For 10 crystals of space group P3_221, we calculated the density and mean nearest-neighbour distance with PET-OMat-S+D3(BJ), using UPET 0.3.1, and the results are collected in the table below. The mean atomic mass is included for reference and is obtained from the formula alone, not from the calculations.

```
crystal  density (g/cm³)  mean atomic mass (u)  mean nearest-neighbour distance (Å)
HgS                  8.2                   116                                 2.41
HgSe                 9.0                   140                                 2.56
Te                   6.5                   128                                 2.89
TiO2                 2.2                    27                                 1.82
GeO2                 4.2                    35                                 1.76
HgO                 10.7                   108                                 2.07
HgTe                 9.0                   164                                 2.75
TeSe                 6.1                   103                                 2.66
Se                   5.2                    79                                 2.43
SiO2                 2.6                    20                                 1.62
```

- The mean atomic mass and the mean nearest-neighbour distance largely move together, so a higher mean atomic mass mostly comes with a larger mean nearest-neighbour distance.
- Compare HgS with TeSe. The mean atomic mass is higher for HgS (116 u against 103 u), but the mean nearest-neighbour distance of HgS is smaller (2.41 Å against 2.66 Å).
- The values of the mean nearest-neighbour distance span from 1.62 Å, found for SiO2, to 2.89 Å, found for Te.